Crystals of space group Amm2 that contain chlorine: density of states near the Fermi level and volume per atom

The table lists the density of states near the Fermi level and volume per atom of 7 crystals of space group Amm2 that contain chlorine, calculated with rev-vdW-DF2 in VASP 6.6.1.

```
crystal    DOS within 0.2 eV of the Fermi level (states/eV per atom)  volume per atom (Å³)
Ru2Br3Cl3                                                       0.72                  24.1
Ru2I3Cl3                                                        0.70                  27.3
CoNiN2Cl2                                                       0.53                  13.9
ZnNiN2Cl2                                                       0.42                  15.2
MgNiN2Cl2                                                       0.37                  15.7
SnPbSbCl                                                        0.34                  30.2
Au2ICl                                                          0.15                  23.1
```

The density of states near the Fermi level is highest for Ru2Br3Cl3, at 0.72 states/eV per atom, and lowest for Au2ICl, at 0.15 states/eV per atom. The volume per atom does not follow the density of states near the Fermi level in any clear way here. These results say nothing about whether each crystal can actually be made, and some are known only from calculations.